### A table of volume per atom and band gap for crystals that contain aluminium

This table collects calculated values for 16 crystals that contain aluminium. The properties shown are volume per atom and band gap, and every value comes from PBE+D3(BJ) calculations in ABINIT 10.8.3.

```
crystal,structure,volume per atom (Å³),band gap (eV)
Al4SeS3,P-3m1,22.203,1.270
AlBSbN,P-6m2,16.142,0.000
Al3SbAs2,P3m1,24.739,0.752
Al2SeS,P-3m1,22.964,1.210
AlGa3Te2SeS,P3m1,26.557,0.600
AlPN2,P-6m2,12.221,0.000
AlInS3,Cm,20.719,1.095
Al3GaTe2SeS,P3m1,26.482,0.685
Al4Te2SeS,P3m1,26.563,0.916
InAlN2,P3m1,12.999,0.970
AlHO2,Pmmn,8.062,5.107
LuAlO3,R3c,10.170,5.025
LuAlO3,R-3c,10.109,4.998
AlHO2,Pmn2_1,7.079,6.010
AlHO2,Cmc2_1,7.971,5.528
Al4TeSeS2,P3m1,24.252,0.461
```

In this table, a larger band gap mostly comes with a smaller volume per atom. We should read this as a tendency, since not every pair of crystals follows it. One exception is given by Al4Te2SeS and AlBSbN, with values of band gap of 0.916 eV and 0.000 eV and values of volume per atom of 26.563 Å³ and 16.142 Å³. Here the crystal with the larger band gap, Al4Te2SeS, has the larger volume per atom.

The 5 crystals that contain oxygen have a mean volume per atom of 8.678 Å³, while the rest have a mean of 21.440 Å³. The crystal with the largest volume per atom is Al4Te2SeS (26.563 Å³), and the one with the smallest volume per atom is AlHO2 (Pmn2_1) (7.079 Å³).